This table lists the mean nearest-neighbour distance, density of states near the Fermi level and density of 9 crystals of space group Pmm2 that contain hafnium. The values were calculated with PBEsol in VASP. The mean atomic mass follows from the formula alone. No calculation was needed for it. We should keep one limit in mind. These calculations cannot tell whether each crystal can actually be made. Some are only known on paper.

| crystal | mean nearest-neighbour distance (Å) | DOS within 0.2 eV of the Fermi level (states/eV per atom) | mean atomic mass (u) | density (g/cm³) |
|---|---|---|---|---|
| LiZr2Hf | 3.0160 | 1.220 | 92.0 | 7.31 |
| Zr2HfAlN4 | 2.1569 | 0.250 | 55.5 | 8.39 |
| ScZrHf2 | 3.1000 | 0.791 | 123.3 | 9.30 |
| HfTiNb2N4 | 2.1611 | 0.423 | 58.5 | 9.30 |
| ZrHfTa2Si4 | 2.6171 | 0.420 | 93.0 | 9.34 |
| HfTi | 2.7855 | 0.896 | 113.2 | 9.89 |
| HfNb3N4 | 2.1939 | 0.354 | 64.2 | 10.02 |
| HfVMo2N4 | 2.1062 | 0.318 | 59.7 | 10.13 |
| HfTa3Si4 | 2.6663 | 0.414 | 104.2 | 10.80 |

The table spans values of the mean nearest-neighbour distance from 2.1062 Å to 3.1000 Å. The top value is found for ScZrHf2. The bottom value is found for HfVMo2N4. The mean nearest-neighbour distance and the mean atomic mass seem to rise together. There may be exceptions to this. One exception can be seen when LiZr2Hf is compared with HfTa3Si4. LiZr2Hf has the larger mean nearest-neighbour distance, 3.0160 Å against 2.6663 Å. But its mean atomic mass is lower, 92.0 u against 104.2 u.